### Mean nearest-neighbour distance, density of states near the Fermi level, Fermi velocity and density of crystals of space group R-3m that contain tellurium

For 10 crystals of space group R-3m that contain tellurium, the mean nearest-neighbour distance, density of states near the Fermi level, Fermi velocity and density were calculated with PBEsol, using VASP, and are listed in the table.

```
crystal  mean nearest-neighbour distance (Å)  DOS within 0.2 eV of the Fermi level (states/eV per atom)  mean Fermi velocity (×10⁵ m/s)  density (g/cm³)
MgTe2                                 2.8349                                                        0.2                             3.4            4.789
MgZnTe2                               2.8741                                                        0.3                             4.5            5.884
LiGaTe2                               2.8530                                                        0.4                             4.7            5.760
Al2TeS                                2.6816                                                        0.4                             7.1            4.354
ZnCrTe2                               2.7824                                                        0.5                             4.4            6.924
HgZnTe2                               2.8747                                                        0.6                             6.6            8.692
NiSnTe2                               2.7523                                                        0.6                             7.3            7.740
Gd2TeSe                               2.9250                                                        0.9                             2.1            8.203
LiVTe2                                2.7871                                                        1.0                             1.1            5.761
TbLuTe2                               3.0023                                                        2.2                             1.3            8.860
```

As a rule, the density of states near the Fermi level is higher where the density is higher, though the trend is not strict. For HgZnTe2 and LiVTe2, the relation is reversed. The density of HgZnTe2 is higher (8.692 g/cm³ against 5.761 g/cm³), but its density of states near the Fermi level is lower (0.6 states/eV per atom against 1.0 states/eV per atom).

A similar density does not mean a similar density of states near the Fermi level. For HgZnTe2 and TbLuTe2, the density is 8.692 g/cm³ and 8.860 g/cm³, while the density of states near the Fermi level is 0.6 states/eV per atom and 2.2 states/eV per atom. The density ranges from 4.354 g/cm³ for Al2TeS to 8.860 g/cm³ for TbLuTe2.